**Point defects in crystals that contain nitrogen: maximum atomic spin moment and gap between filled and empty levels**

We ran HSE06 calculations in VASP for 13 point defects in crystals that contain nitrogen, and the table gives their maximum atomic spin moment and gap between filled and empty levels. Structural relaxation was done beforehand, with PBEsol.

| crystal | crystal structure | defect | max. spin moment of an atom (μB) | gap between filled and empty levels (eV) |
|---|---|---|---|---|
| Sn3N4 | P31c | Sn vacancy (site 1 of 2), cell of 27 atoms | 0.995 | 0.428 |
| Al3Ga2InN6 | P3m1 | Ga vacancy (site 1 of 2), cell of 35 atoms | 0.597 | 0.000 |
| LiH2N | I-4 | H vacancy (site 1 of 2), cell of 31 atoms | 0.589 | 2.757 |
| SiGe5N8 | I-4 | Ge vacancy (site 1 of 2), cell of 27 atoms | 0.574 | 1.468 |
| Si2GeN4 | Cc | Ge vacancy, cell of 27 atoms | 0.555 | 1.295 |
| Li3N | P6/mmm | Pt-doped, +1% biaxial strain in the (0001) plane, cell of 32 atoms | 0.445 | 0.000 |
| ScInN2 | P2/m | In vacancy (site 1 of 2), cell of 23 atoms | 0.393 | 0.000 |
| TiSiGe2N4O2 | P1 | 25% C | 0.388 | 2.373 |
| Y2ScIn3N6 | C2 | 16.7% C | 0.363 | 0.373 |
| AlN | rock salt | 3.7% C | 0.243 | 0.000 |
| YAl5N6 | P3m1 | Pb-doped, cell of 36 atoms | 0.195 | 1.041 |
| ScAl5N6 | Cm | N vacancy (site 2 of 6), cell of 35 atoms | 0.176 | 1.178 |
| ScAlGa2N4 | P-42m | Pb-doped, cell of 32 atoms | 0.149 | 0.479 |

Knowing the maximum atomic spin moment of a crystal in this table tells little about its gap between filled and empty levels. Of all entries, the Sn vacancy in Sn3N4 has the largest maximum atomic spin moment (0.995 μB) and Pb-doped ScAlGa2N4 the smallest maximum atomic spin moment (0.149 μB). Of the crystals in the table, 5 contain aluminium. Their mean maximum atomic spin moment is 0.272 μB, and that of the others is 0.538 μB. With a maximum atomic spin moment of 0.393 μB for the In vacancy in ScInN2 and 0.388 μB for TiSiGe2N4O2 with 25% C, the two are close in maximum atomic spin moment. Their gaps between filled and empty levels, 0.000 eV and 2.373 eV, are clearly apart.